# The gap between filled and empty levels and outward shift of the neighbours of point defects in crystals that contain molybdenum

The table below lists the gap between filled and empty levels and outward shift of the neighbours of 15 point defects in crystals that contain molybdenum, as calculated with GFN1-xTB in tblite.

| crystal | crystal structure | defect | gap between filled and empty levels (eV) | mean outward shift of neighbours (Å) |
|---|---|---|---|---|
| WMo3Se8 | Pmm2 | Se vacancy (site 3 of 4), cell of 23 atoms | 0.10 | -0.309 |
| WMoSe3S | Cm | W-on-Mo antisite (next to 3 S and 3 Se), cell of 24 atoms | 1.37 | -0.032 |
| WMoS4 | P-6m2 | W vacancy, +2% biaxial strain in the (0001) plane, cell of 23 atoms | 0.11 | 0.021 |
| W3MoSe6S2 | P3m1 | Mo-on-W antisite (site 3 of 3), cell of 36 atoms | 0.73 | 0.027 |
| W2Mo2Se5S3 | P3m1 | Se-on-W antisite (next to 3 S and 3 Se), cell of 36 atoms | 0.00 | 0.063 |
| W2MoS6 | – | S-on-Mo antisite, sheet, cell of 36 atoms | 0.58 | -0.007 |
| WMoSe2S2 | P3m1 | Se vacancy (site 4 of 4), cell of 35 atoms | 0.15 | -0.153 |
| WMoSeS3 | P3m1 | S-on-Mo antisite (next to 6 S), cell of 36 atoms | 0.00 | -0.008 |
| Mo4TeSe7 | P3m1 | Se vacancy (site 3 of 7), cell of 35 atoms | 0.41 | -0.209 |
| W2MoSe2S4 | P3m1 | Se vacancy (site 1 of 2), cell of 35 atoms | 0.28 | -0.075 |
| Mo5Te2Se8 | – | Te vacancy (site 2 of 2), sheet, cell of 29 atoms | 0.54 | -0.152 |
| WMoSe4 | P-6m2 | Se vacancy (next to 3 Mo), cell of 23 atoms | 0.28 | -0.166 |
| MoSe2 | P6_3/mmc | Se vacancy, +3.6% biaxial strain in the (0001) plane, cell of 23 atoms | 0.19 | -0.338 |
| MoS2 | R3m | S vacancy (site 1 of 2), +1.5% biaxial strain in the (0001) plane, cell of 35 atoms | 0.77 | -0.094 |
| W3MoSe2S6 | Cm | S-on-Se antisite (next to 3 W), cell of 36 atoms | 1.46 | -0.003 |

Knowing the gap between filled and empty levels of a crystal in this table gave little indication of its outward shift of the neighbours. The 10 crystals that contain sulfur had a mean outward shift of the neighbours of -0.026 Å, compared with -0.235 Å for the others. No crystal in the table exceeded the Se-on-W antisite in W2Mo2Se5S3 in outward shift of the neighbours (0.063 Å), and none fell below the Se vacancy in MoSe2 (-0.338 Å).